**Crystals of two elements: densities of states near the Fermi level**

Calculated data: densities of states near the Fermi level of 16 crystals of two elements. Method: optB88-vdW. Program: VASP 6.6.1. The column for mean atomic mass is not computed. It is taken from the chemical formula.

| crystal | structure | DOS within 0.2 eV of the Fermi level (states/eV per atom) | mean atomic mass (u) |
|---|---|---|---|
| ScN | rock salt | 0.018 | 29 |
| TiAl3 | Cmmm | 0.562 | 32 |
| Ni2H | R-3m | 1.153 | 39 |
| PbC5 | P3m1 | 0.167 | 45 |
| V7Cu | I4/mmm | 1.273 | 53 |
| TiCu3 | Cu3Au type | 1.457 | 60 |
| InN | rock salt | 0.020 | 64 |
| Ti3Mo5 | Im-3m | 1.314 | 78 |
| Nb3In | P4/mmm | 0.668 | 98 |
| YIn3 | Cu3Au type | 0.464 | 108 |
| GeSn7 | P-43m | 0.103 | 113 |
| CdTe | rock salt | 0.462 | 120 |
| ScBi | rock salt | 0.194 | 127 |
| NbIr | P4/mmm | 0.827 | 143 |
| IrSn2 | fluorite | 0.472 | 143 |
| Ta3In | P4/mmm | 0.580 | 164 |

The highest density of states near the Fermi level is that of TiCu3, at 1.457 states/eV per atom. The lowest density of states near the Fermi level is that of ScN, at 0.018 states/eV per atom. In this table, mean atomic mass and density of states near the Fermi level show no clear relation.